## Band gap and effective electron mass for a set of crystals of space group P-3m1 that contain carbon

This section reports band gap and effective electron mass of 7 crystals of space group P-3m1 that contain carbon, computed with LDA in GPAW 26.7.0.

```
crystal  band gap (eV)  electron mass (mₑ)
Hf2CN4             2.5                1.16
MgAl2C2            1.7                0.37
Cs2PtC2            1.1                0.30
Rb2PtC2            1.1                0.27
BeAl2C2            1.0                0.38
CaAl2C2            0.8                0.38
SrAl2C2            0.4                0.35
```

Within this set, the effective electron mass does not follow the band gap in any evident way. A mean band gap of 1.0 eV is found for the 4 crystals that contain aluminium, and one of 1.6 eV for the rest. No monotonic change of the band gap is found in the series BeAl2C2 1.0 eV, MgAl2C2 1.7 eV, CaAl2C2 0.8 eV, SrAl2C2 0.4 eV. Band gaps from LDA are usually smaller than measured values.